### Computed net spin moments per atom across crystals of space group R-3m

This section collects net spin moments per atom for 9 crystals of space group R-3m. The values are results of PW91 calculations carried out with GPAW 26.7.0. The geometries were taken from an earlier relaxation with PBE. Note on the table: the mean atomic mass follows from the formula and is not an output of the calculations.

```
crystal,net moment per atom (μB),mean atomic mass (u)
Fe3Bi3S8,0.896,75.07
MnMo,0.771,75.44
Li2MgMn3O8,0.643,23.64
Na2MgMn3O8,0.643,25.94
ScIn3Fe2S8,0.571,54.11
LiNiO2,0.250,24.41
Li3Ni3RuO8,0.218,28.40
Li3FeNi3O8,0.200,25.38
FeMo3,0.000,85.92
```

- In this table, the net spin moment per atom and the mean atomic mass show no clear relation to each other.
- Among the entries, 3 contain nickel. Their mean net spin moment per atom is 0.223 μB, compared with 0.587 μB for the rest.
- At the upper end of the net spin moment per atom column stands Fe3Bi3S8 with 0.896 μB. At the lower end stands FeMo3 with 0.000 μB.